### Results for crystals of three elements: volume per atom, density and formation energy

Calculations with PBE in VASP 6.6.1 provide the volume per atom, density and formation energy of 12 crystals of three elements, which are set out in the table below.

```
crystal   structure  volume per atom (Å³)  density (g/cm³)  formation energy (eV/atom)
MgZn2S3        P3m1                  21.2             3.29                     -0.9979
YAl3P4           Cm                  23.3             2.62                     -0.6444
Hg3TeSe2      P-3m1                  25.9             9.46                     -0.0292
NbMoAs4        C2/m                  16.6             8.14                     -0.1762
Ga5Sb4P        Imm2                  28.0             5.14                     -0.1844
GaCuO2       Pna2_1                  12.4             5.54                     -1.1797
TiNiSi2      Pmn2_1                  13.1             5.15                     -0.5477
HfTi2N3        Immm                  10.4             8.43                     -1.7265
Zr2NbN3        C2/m                  11.7             7.53                     -1.5136
InAuTe2      I4/mcm                  27.1             8.68                      0.1311
NiSbO3         P4mm                  11.5             6.58                     -0.8633
Sn5SeS4        C2/m                  25.6             5.20                     -0.4054
```

The largest volume per atom in the table is found for Ga5Sb4P, namely 28.0 Å³, and the smallest for HfTi2N3, namely 10.4 Å³. There is a general tendency for the volume per atom to increase along with the formation energy: a higher formation energy usually goes together with a larger volume per atom. Hg3TeSe2 runs against this tendency: its formation energy of -0.0292 eV/atom is higher than that of Ga5Sb4P (-0.1844 eV/atom), yet its volume per atom, 25.9 Å³, is smaller than the 28.0 Å³ found for Ga5Sb4P. As is usual for PBE, the volumes come out slightly too large, and the densities correspondingly slightly too low.